Calculated density, mean nearest-neighbour distance and formation energy of crystals of space group P6_3/mmc

Calculations with SevenNet-l3i5, carried out in SevenNet, provide the density, mean nearest-neighbour distance and formation energy of the 14 crystals of space group P6_3/mmc listed in the table below. Whereas the other quantities were calculated, the mean atomic mass is fixed by the chemical formula.

```
crystal,mean atomic mass (u),density (g/cm³),mean nearest-neighbour distance (Å),formation energy (eV/atom)
LiBC,10,2.1,1.85,-0.4303
NaLiO2,15,2.4,1.94,-1.0840
Ti3SiC2,33,4.5,2.21,-0.8950
NbN,53,8.0,2.23,-0.9051
Nb2GaC,67,7.5,2.36,-0.5474
NbP,62,5.3,2.46,-0.6501
Mn3Ir,89,12.6,2.47,-0.2023
AlNi3,51,7.5,2.50,-0.4491
CaClF,32,2.8,2.55,-3.1371
Ni3Sn,74,9.5,2.57,-0.2058
Mn3Sn,71,8.3,2.58,0.1137
InCu2,81,8.7,2.61,0.0796
Hf2VRe3,161,15.6,2.72,-0.4215
ZnAg3,97,9.4,2.88,-0.0292
```

Among these crystals, the formation energy is highest for Mn3Sn (0.1137 eV/atom) and lowest for CaClF (-3.1371 eV/atom). In most cases, a higher mean atomic mass is accompanied by a higher formation energy. Compared with LiBC, NbN has the higher mean atomic mass (53 u against 10 u) and nevertheless the lower formation energy (-0.9051 eV/atom against -0.4303 eV/atom), contrary to the tendency. Another case of this kind concerns Hf2VRe3 and Mn3Sn. Of the two, Hf2VRe3 has the higher mean atomic mass, 161 u as opposed to 71 u, whereas its formation energy is lower: -0.4215 eV/atom against 0.1137 eV/atom for Mn3Sn.